Listed below are the mean nearest-neighbour distance and density of 11 crystals that contain aluminium, each of them calculated at the LDA level with VASP.

```
crystal             mean nearest-neighbour distance (Å)  density (g/cm³)
Zr2Al3Sn3 (P-4m2)                                 2.979            6.552
AlAg (CsCl type)                                  2.737            7.092
Al10WMo (P312)                                    2.720            5.109
Ti3Al6CuPt2 (Imm2)                                2.653            7.225
YAl2Si2 (P-3m1)                                   2.565            3.433
Al3RhRu2 (P4/mmm)                                 2.553            8.254
AlNi (R-3m)                                       2.457            5.989
Hf4AlGeC2 (P-6m2)                                 2.400           11.165
La2AlRuO6 (P4/mmm)                                2.029            7.489
Al4Ga4P3N5 (I-42m)                                2.016            4.210
AlGa3O6 (R3)                                      1.892            6.004
```

In this table, the mean nearest-neighbour distance and the density do not appear to be related in any clear way. Of all the crystals listed, Zr2Al3Sn3 shows the largest mean nearest-neighbour distance (2.979 Å), while the smallest mean nearest-neighbour distance belongs to AlGa3O6 (1.892 Å). YAl2Si2 and Al3RhRu2 share almost the same mean nearest-neighbour distance (2.565 Å as against 2.553 Å), and yet the density of YAl2Si2, 3.433 g/cm³, stands clearly apart from the 8.254 g/cm³ of Al3RhRu2.